Calculated volume per atom and density for crystals of space group Pm-3m

The following 8 crystals of space group Pm-3m were calculated with HSE06 in VASP, and the table reports their volume per atom and density. The mean atomic mass column follows from the formula of each crystal and is included for reference.

| crystal | volume per atom (Å³) | density (g/cm³) | mean atomic mass (u) |
|---|---|---|---|
| Ge | 19.59 | 6.16 | 72.6 |
| B | 6.58 | 2.73 | 10.8 |
| Al | 19.85 | 2.26 | 27.0 |
| Sb | 27.92 | 7.24 | 121.8 |
| Ga | 19.57 | 5.92 | 69.7 |
| Nb | 20.90 | 7.38 | 92.9 |
| Ba | 60.13 | 3.79 | 137.3 |
| CaB6 | 10.11 | 2.46 | 15.0 |

Among the crystals listed, Ba has the largest volume per atom, at 60.13 Å³, while B has the smallest, at 6.58 Å³. The volumes per atom and mean atomic masses broadly follow each other: where the volume per atom is larger, the mean atomic mass is mostly higher too. The trend does not hold for Al and Ge. Although the volume per atom of Al is larger (19.85 Å³ compared with 19.59 Å³), its mean atomic mass of 27.0 u is lower than the 72.6 u of Ge.